Nickel-doped crystals: change in volume per atom, substitution energy and distance to the site's neighbours

Calculated values of change in volume per atom, substitution energy and distance to the site's neighbours are tabulated for 14 nickel-doped crystals. The method is PBEsol and the program GPAW.

```
crystal,crystal structure,defect,change in volume (%),substitution energy (eV),mean distance to neighbours (Å)
Al4CuIr,I422,"Ni-doped, cell of 24 atoms",-1.7,0.578,2.50
Cu2ZnSnSe4,I-42m,"Ni-doped, cell of 32 atoms",-0.5,0.440,2.31
TiAl4Cu,I4/mmm,"Ni-doped, cell of 24 atoms",-0.6,-0.459,2.61
CoWSi4,P4/mmm,"Ni-doped, cell of 24 atoms",0.3,0.421,2.32
ZrMo2,cubic Laves,"Ni-doped, cell of 24 atoms",-1.3,0.264,2.63
Co4Si3Ge,R3,"Ni-doped, cell of 32 atoms",0.2,0.091,2.55
WSiGe,I4mm,"Ni-doped, cell of 27 atoms",-0.2,1.171,2.63
Co8Si7Ge,R3,"Ni-doped, cell of 32 atoms",0.2,0.165,2.54
Ca4BiAs,I4mm,"Ni-doped, cell of 30 atoms",0.0,3.812,3.20
CoCuSi4,R-3m,"Ni-doped, cell of 24 atoms",0.9,0.542,2.35
LiFeP,P4/nmm,"Ni-doped, cell of 24 atoms",-0.1,-0.282,2.24
Au,hcp,"Ni-doped, cell of 36 atoms",-1.0,0.438,2.84
NaFeO2,P4_12_12,"Ni-doped, cell of 32 atoms",-0.6,1.848,1.85
Cu2O,Pn-3m,"Ni-doped, cell of 24 atoms",-1.8,0.512,1.83
```

No consistent trend connects the substitution energy with the change in volume per atom in the table. The extremes of substitution energy are Ni-doped Ca4BiAs with 3.812 eV and Ni-doped TiAl4Cu with -0.459 eV. Energies are given for neutral defects, taking the pure elements as the source and sink of atoms.